### Table of change in volume per atom and distance to the site's neighbours for a set of point defects in crystals that contain phosphorus

This report covers 12 point defects in crystals that contain phosphorus. Their change in volume per atom and distance to the site's neighbours were obtained from PET-MAD-S 1.6 calculations carried out in UPET and are given in the following table.

```
crystal	crystal structure	defect	change in volume (%)	mean distance to neighbours (Å)
B5As2P3	Imm2	Ge-doped, cell of 30 atoms	1.104	2.0727
TaNbAsP	Imm2	20% Sn	2.280	2.7136
InP	wurtzite	Se-doped, cell of 36 atoms	0.859	2.7311
Al2In2As3P	Pm	25% Pb	2.194	2.7239
AlGa7As5P3	Pm	14.3% Si	-0.583	2.4052
InPt5P	P4/mmm	Ag-doped, cell of 28 atoms	-0.355	2.8575
GaIn2AsP2	P3m1	16.7% Si	-0.272	2.4582
Al4Ga2P3N3	P3m1	Sn-doped, cell of 48 atoms	1.015	2.5446
AlP	wurtzite	4.17% Te	1.378	2.6490
AlGa3SbAsP2	Aem2	Be-doped, cell of 32 atoms	-1.795	2.2700
GaP	zinc blende	6.25% Ge	1.003	2.3754
RuP2	Pnnm	25% Ge	3.890	2.4673
```

At the upper end of the range, Ag-doped InPt5P reaches a distance to the site's neighbours of 2.8575 Å. At the lower end stands Ge-doped B5As2P3, with 2.0727 Å. The data do not show any evident connection between the distance to the site's neighbours and the change in volume per atom.